**Calculated density of states near the Fermi level, surface energy and work function of films with (11-20) faces**

Using VASP 6.6.1 at the PBE level, we calculated the density of states near the Fermi level, surface energy and work function of 11 films with (11-20) faces. The results are tabulated below.

```json
[
  {"crystal": "Sr2N(11-20)", "crystal structure": "R-3m", "film": "5.8 Å", "DOS within 0.2 eV of the Fermi level (states/eV per atom)": 0.64, "surface energy (J/m²)": 0.620, "work function (eV)": 2.297},
  {"crystal": "Zr4CN3(11-20)", "crystal structure": "R-3m", "film": "6.5 Å", "DOS within 0.2 eV of the Fermi level (states/eV per atom)": 0.49, "surface energy (J/m²)": 2.755, "work function (eV)": 3.085},
  {"crystal": "Zr2CS(11-20)", "crystal structure": "P6_3/mmc", "film": "6.8 Å", "DOS within 0.2 eV of the Fermi level (states/eV per atom)": 0.56, "surface energy (J/m²)": 2.182, "work function (eV)": 3.346},
  {"crystal": "ZrTiCS(11-20)", "crystal structure": "R3m", "film": "10.0 Å", "DOS within 0.2 eV of the Fermi level (states/eV per atom)": 0.37, "surface energy (J/m²)": 1.905, "work function (eV)": 3.428},
  {"crystal": "HfTaC2(11-20)", "crystal structure": "R-3m", "film": "8.0 Å", "DOS within 0.2 eV of the Fermi level (states/eV per atom)": 0.28, "surface energy (J/m²)": 3.391, "work function (eV)": 3.690},
  {"crystal": "CaSi2(11-20)", "crystal structure": "CdI2 type", "film": "9.7 Å", "DOS within 0.2 eV of the Fermi level (states/eV per atom)": 0.26, "surface energy (J/m²)": 0.773, "work function (eV)": 3.947},
  {"crystal": "MnCu(11-20)", "crystal structure": "R-3m", "film": "5.1 Å", "DOS within 0.2 eV of the Fermi level (states/eV per atom)": 0.81, "surface energy (J/m²)": 1.518, "work function (eV)": 4.005},
  {"crystal": "Co4Ni2Rh(11-20)", "crystal structure": "R3m", "film": "6.4 Å", "DOS within 0.2 eV of the Fermi level (states/eV per atom)": 1.32, "surface energy (J/m²)": 2.201, "work function (eV)": 4.446},
  {"crystal": "VP(11-20)", "crystal structure": "NiAs type", "film": "11.0 Å", "DOS within 0.2 eV of the Fermi level (states/eV per atom)": 0.90, "surface energy (J/m²)": 1.925, "work function (eV)": 4.490},
  {"crystal": "CuRh(11-20)", "crystal structure": "WC type", "film": "6.7 Å", "DOS within 0.2 eV of the Fermi level (states/eV per atom)": 1.47, "surface energy (J/m²)": 1.863, "work function (eV)": 4.596},
  {"crystal": "GaSe(11-20)", "crystal structure": "NiAs type", "film": "13.4 Å", "DOS within 0.2 eV of the Fermi level (states/eV per atom)": 0.21, "surface energy (J/m²)": 0.265, "work function (eV)": 4.793}
]
```

In this table, the density of states near the Fermi level and the work function show no clear relationship.